Elastic constant C11 and elastic constant C13 for a set of crystals that contain zirconium

This table covers 19 crystals that contain zirconium. For each, it gives the elastic constant C11 and elastic constant C13, calculated with MACE-MPA-0 in MACE 0.3.16. The results do not establish that all these crystals can be prepared. A number of them are known only in theory.

```
crystal             C11 (GPa)  C13 (GPa)
BaZrTe3 (P6_3/mmc)         63      19.55
Zr2HfSnSe8 (I-4)          118      43.34
Zr3HfS8 (P4/mmm)          120      70.83
Zr2HfS6 (I4/mmm)          120      70.45
ZrNbSi (P3m1)             129      91.64
YZr2Hf (P3m1)             141      51.62
ZrAlWC (P6_3mc)           262     105.40
ZrHfPb2O6 (P4/mmm)        268      95.48
ZrHfGe2O8 (P422)          316     131.14
ZrCo6Si6 (P6/mmm)         333     110.37
Zr2HfSiO8 (I-42m)         336     132.94
Zr2Ru2AsP (P-6)           342     174.93
Zr2HfTaO8 (I-42m)         375      92.99
ZrVN2 (P-6m2)             376     126.30
Zr2Hf2N3 (R3m)            378     137.39
ZrN (NiAs type)           429     121.37
LuZrN2 (R-3m)             430     106.84
Zr4HfCN4 (R3m)            452     172.28
Zr2WC3 (I4/mmm)           572     153.03
```

Zr2Ru2AsP has the highest elastic constant C13, 174.93 GPa. BaZrTe3 has the lowest elastic constant C13, 19.55 GPa. A trend links the two properties. When the elastic constant C11 is higher, the elastic constant C13 is usually higher as well.

LuZrN2 and Zr2HfSiO8 go against this trend. The elastic constant C11 of LuZrN2 is higher (430 GPa against 336 GPa). Yet its elastic constant C13 is lower: 106.84 GPa against 132.94 GPa. The mean elastic constant C13 is 143.57 GPa among the 3 crystals that contain carbon and 98.57 GPa among the remaining ones.